Each row is one of 11 crystals of three elements. The columns give the elastic constant C44, minimum optical phonon frequency and elastic constant C11. These are calculated values, obtained with SevenNet-0 in SevenNet.

```
crystal   structure  C44 (GPa)  min. optical phonon at Γ (cm⁻¹)  C11 (GPa)
MgFeCo2     Heusler         70                              181      206.8
CoNi2Rh     Heusler        124                              154      181.3
YVRu2        P4/mmm         22                               95      235.9
BaSnO2          R3m         20                               73       64.1
Al5Ni4Cu       P4/m         57                               71      166.8
ThCo2Ge2     P4/nmm         33                               53      176.5
VW7N8          P3m1         87                               38      535.5
Fe8Ni3Cu      P-3m1         25                               22      176.2
Ca3PF3        Pm-3m         25                              -97      114.0
CaNb2O6       Fm-3m         59                             -180      413.2
Si2Sb2O7      Fd-3m         70                             -258      339.3
```

Knowing the minimum optical phonon frequency of a crystal here does not help predict its elastic constant C11. The minimum optical phonon frequency is highest for MgFeCo2 and lowest for Si2Sb2O7. The values are 181 cm⁻¹ and -258 cm⁻¹. Of the crystals listed, 3 contain oxygen. On average their minimum optical phonon frequency is -122 cm⁻¹. The other crystals average 65 cm⁻¹. A negative phonon frequency in this table is an imaginary frequency. It shows that the structure, as given, is not stable.